### Work function and density of states near the Fermi level of films with (111) faces

Each row gives one of 10 films with (111) faces. The columns hold the work function and density of states near the Fermi level, as calculated with PBE in VASP. Before these calculations, each structure had been relaxed with PBEsol.

| crystal | crystal structure | film | work function (eV) | DOS within 0.2 eV of the Fermi level (states/eV per atom) |
|---|---|---|---|---|
| Al3Cu(111) | Cu3Au type | 11.2 Å | 3.942 | 0.38 |
| TiPt3(111) | Cu3Au type | 9.0 Å | 5.234 | 0.49 |
| Al3Co(111) | Cu3Au type | 6.5 Å | 4.366 | 0.65 |
| TiZn3(111) | Cu3Au type | 8.9 Å | 4.036 | 0.86 |
| NbCd3(111) | – | 12 Å, Cd at the surface | 4.060 | 1.06 |
| Mn2Ni3Pd3(111) | – | 8 Å, Pd at the surface | 5.055 | 1.06 |
| W(111) | Pm-3n | 5.5 Å | 4.346 | 1.07 |
| Ta(111) | bcc | 10.4 Å | 3.868 | 1.09 |
| Mn2Co3Ni3(111) | – | 8 Å, Co at the surface | 4.985 | 1.25 |
| Mn3Ge(111) | Cu3Au type | 6.2 Å | 4.547 | 1.29 |

In this set, the work function does not follow the density of states near the Fermi level in any clear way. Mn3Ge(111) has the highest density of states near the Fermi level in the table, at 1.29 states/eV per atom. Al3Cu(111) has the lowest, at 0.38 states/eV per atom. Split the table into the 3 crystals that contain manganese and the rest. The mean density of states near the Fermi level is 1.20 states/eV per atom for the first group and 0.80 states/eV per atom for the second.